The Young's modulus, volume per atom and Debye temperature of 12 crystals that contain selenium are given below. These values come from calculations with PET-OMAD-S in UPET 0.3.1.

```json
[
  {"crystal": "MgHgSe2", "structure": "R3m", "Young's modulus (GPa)": 35, "volume per atom (Å³)": 27.4, "elastic Debye temperature (K)": 164.5},
  {"crystal": "KNaSe", "structure": "half-Heusler", "Young's modulus (GPa)": 19, "volume per atom (Å³)": 31.7, "elastic Debye temperature (K)": 176.5},
  {"crystal": "Ba2TeSe", "structure": "P4/mmm", "Young's modulus (GPa)": 46, "volume per atom (Å³)": 38.8, "elastic Debye temperature (K)": 183.4},
  {"crystal": "Mg4TeSe3", "structure": "P-43m", "Young's modulus (GPa)": 30, "volume per atom (Å³)": 27.8, "elastic Debye temperature (K)": 197.3},
  {"crystal": "AlCd2AgSe4", "structure": "I-42m", "Young's modulus (GPa)": 46, "volume per atom (Å³)": 26.1, "elastic Debye temperature (K)": 200.3},
  {"crystal": "Pd4TeSe7", "structure": "P3m1", "Young's modulus (GPa)": 58, "volume per atom (Å³)": 19.7, "elastic Debye temperature (K)": 204.7},
  {"crystal": "GaInSe2", "structure": "R-3m", "Young's modulus (GPa)": 55, "volume per atom (Å³)": 22.5, "elastic Debye temperature (K)": 214.3},
  {"crystal": "Mg5TeSe4", "structure": "I-4m2", "Young's modulus (GPa)": 35, "volume per atom (Å³)": 27.5, "elastic Debye temperature (K)": 214.8},
  {"crystal": "Li2Ga2Se3S", "structure": "Cm", "Young's modulus (GPa)": 41, "volume per atom (Å³)": 22.0, "elastic Debye temperature (K)": 235.6},
  {"crystal": "ZnSe", "structure": "rock salt", "Young's modulus (GPa)": 96, "volume per atom (Å³)": 18.3, "elastic Debye temperature (K)": 299.8},
  {"crystal": "Ti5Se3S", "structure": "Cm", "Young's modulus (GPa)": 129, "volume per atom (Å³)": 17.1, "elastic Debye temperature (K)": 392.0},
  {"crystal": "Ca4SeO3", "structure": "Pm-3m", "Young's modulus (GPa)": 141, "volume per atom (Å³)": 17.1, "elastic Debye temperature (K)": 521.0}
]
```

Of all the crystals, Ca4SeO3 has the highest Young's modulus, with 141 GPa. At the other end stands KNaSe, with 19 GPa. The Young's modulus and the volume per atom are roughly opposed here. A higher Young's modulus generally comes with a smaller volume per atom. An exception to the trend: Ba2TeSe has a higher Young's modulus than MgHgSe2 (46 GPa against 35 GPa), but a larger volume per atom (38.8 Å³ against 27.4 Å³). Consider only the 3 crystals that contain magnesium. Their mean Young's modulus comes to 33 GPa. The remaining crystals give a mean of 70 GPa.